The electron affinity and band gap in this table came from PBE calculations run in CP2K 2026.2, one for each of the 10 films with (111) faces. All the crystal structures had been relaxed beforehand with PBEsol, and those were the structures the calculations used.

| crystal | crystal structure | film | electron affinity (eV) | band gap (eV) |
|---|---|---|---|---|
| Si4F(111) | – | 13 Å, H-capped, F at the surface | 5.69 | 0.92 |
| Si4Cl(111) | – | 13 Å, H-capped, Cl at the surface | 4.76 | 0.96 |
| Si4Br(111) | – | 13 Å, H-capped, Br at the surface | 4.37 | 0.91 |
| Cu2O(111) | Pn-3m | 7.3 Å | 4.29 | 0.59 |
| LaB6(111) | Pm-3m | 4.8 Å | 3.99 | 0.16 |
| Si(111) | diamond | 15.7 Å, H-capped | 3.73 | 0.99 |
| Si4H(111) | – | 13 Å, H-capped, H at the surface | 3.67 | 1.08 |
| Cs2ZrI6(111) | Fm-3m | 13.3 Å | 3.63 | 1.81 |
| Mg2Si(111) | antifluorite | 7.3 Å | 2.39 | 1.01 |
| Mg2OsH6(111) | Fm-3m | 15.3 Å | 1.97 | 3.31 |

When we lined up electron affinity against band gap, the crystals with a larger electron affinity mostly had a smaller band gap, though not in every case. An exception we marked was Si4F(111). Its electron affinity of 5.69 eV was larger than the 3.99 eV of LaB6(111), but its band gap of 0.92 eV came out larger than the 0.16 eV of LaB6(111). Si4F(111) stood out with the largest electron affinity of the set, 5.69 eV, and Mg2OsH6(111) with the smallest electron affinity, 1.97 eV.